For 8 crystals that contain copper we calculated the Young's modulus and mean nearest-neighbour distance with PBE in VASP, and the results are gathered in the table below.

| crystal | Young's modulus (GPa) | mean nearest-neighbour distance (Å) |
|---|---|---|
| CuI (wurtzite) | 40 | 2.63 |
| NbCu3S4 (P-43m) | 61 | 2.34 |
| CoCu2 (fluorite) | 12 | 2.40 |
| ScGaCu2O4 (P-3m1) | 131 | 1.91 |
| NiCu2O3 (P4_2/mmc) | 84 | 1.93 |
| LiCuO (Cmme) | 28 | 1.84 |
| TaCu2Ru (P4/mmm) | 174 | 2.62 |
| CuCl (rock salt) | 11 | 2.57 |

Looking at the mean nearest-neighbour distance, the values span from 1.84 Å for LiCuO to 2.63 Å for CuI. Knowing the mean nearest-neighbour distance of a crystal here does not tell you much about its Young's modulus, since the two are not related in any obvious way.